A table of crystals that contain selenium with their formation energy, band gap and volume per atom

Below are the formation energy, band gap and volume per atom of 9 crystals that contain selenium. We calculated them with PBE, using VASP 6.6.1.

| crystal | structure | formation energy (eV/atom) | band gap (eV) | volume per atom (Å³) |
|---|---|---|---|---|
| Te3SeO12 | P-1 | -0.61 | 0.86 | 11.9 |
| VCu3Se2S2 | Cmm2 | -0.56 | 0.86 | 21.2 |
| Zn5PbSe3S3 | P3m1 | -0.64 | 0.78 | 24.1 |
| GeSnSeS | Pmm2 | -0.29 | 0.00 | 25.2 |
| In2Cu2TeSe2S | C2 | -0.40 | 0.00 | 25.8 |
| CdGe4Te3Se2 | I4mm | -0.16 | 0.00 | 26.8 |
| MgCd2Se3 | P6_3mc | -0.83 | 1.00 | 28.9 |
| Pb3TeSeS | Cm | -0.47 | 0.56 | 31.6 |
| HgPb4Te4Se | R3m | -0.33 | 0.58 | 33.4 |

On the whole, a crystal with a larger band gap has a lower formation energy. This is a tendency, not a law. VCu3Se2S2 and Zn5PbSe3S3 break the pattern. With 0.86 eV against 0.78 eV, VCu3Se2S2 has the larger band gap. Its formation energy of -0.56 eV/atom is higher than the -0.64 eV/atom of Zn5PbSe3S3.